### Results for point defects in crystals that contain tin: change in volume per atom and density of states near the Fermi level

The table lists the change in volume per atom and density of states near the Fermi level of 7 point defects in crystals that contain tin, calculated with PBEsol in GPAW 26.7.0.

```
crystal	crystal structure	defect	change in volume (%)	DOS within 0.4 eV of the Fermi level (states/eV per atom)
Cd3Ag3Sn2	Pmm2	25% Ga	-3.4	0.32
Cu3Sn	P6_3/mmc	Ni-doped, cell of 24 atoms	-0.7	0.30
CdSn2As2	R-3m	25% Mg	-0.2	0.28
Ge5Sn	Imm2	10% As, +1.6% biaxial strain in the (100) plane	0.6	0.25
GeSn	R-3m	12.5% P	0.1	0.17
Si4GeSn2C5	P3m1	6.25% Bi	2.8	0.15
Si3Ge2SnC2	Pm	25% P	7.0	0.14
```

There is an inverse tendency: where the change in volume per atom is larger, the density of states near the Fermi level is usually lower. One exception is Ge5Sn with 10% As compared with GeSn with 12.5% P. Its change in volume per atom of 0.6 % exceeds the 0.1 % of GeSn with 12.5% P, while its density of states near the Fermi level of 0.25 states/eV per atom is higher than the 0.17 states/eV per atom of GeSn with 12.5% P. The 4 crystals that contain germanium have a mean density of states near the Fermi level of 0.18 states/eV per atom, against 0.30 states/eV per atom for the others.